What follows is a table of 10 point defects in crystals that contain oxygen together with their gap between filled and empty levels and maximum atomic spin moment. The values are not measured but calculated, using PBE as implemented in CP2K 2026.2. The crystal structures used here had been relaxed beforehand with PBEsol.

```
crystal    crystal structure                                                                defect  gap between filled and empty levels (eV)  max. spin moment of an atom (μB)
Si2N2O                Cmc2_1                                             P-doped, cell of 30 atoms                                     1.091                             0.878
Ba4Ta2O9              P6_3/m                                            Mo-doped, cell of 30 atoms                                     0.212                             0.865
SiCO4                     P1                                             B-doped, cell of 24 atoms                                     0.186                             0.270
HfTiO4                  P2/c                                                                25% Bi                                     0.181                             0.341
NbPO5                 P4/nmm                            O vacancy (next to 1 Nb), cell of 27 atoms                                     0.136                             1.330
BaSrTi2O6                R3m                                                               8.33% N                                     0.000                             0.822
LaYNb2O8                  C2                                     La interstitial, cell of 25 atoms                                     0.000                             0.302
NaScO2                  R-3m  Zn-doped, +4.5% biaxial strain in the (0001) plane, cell of 28 atoms                                     0.000                             0.712
TiNi2O4               spinel                                                                25% Al                                     0.000                             1.480
Li2TaNbO6                 R3                            Li vacancy (site 2 of 2), cell of 39 atoms                                     0.000                             0.140
```

Although the maximum atomic spin moment of P-doped Si2N2O (0.878 μB) is close to that of Mo-doped Ba4Ta2O9 (0.865 μB), the two are clearly apart in gap between filled and empty levels, with 1.091 eV against 0.212 eV. The maximum atomic spin moment and the gap between filled and empty levels of these crystals do not appear to be related in any clear way.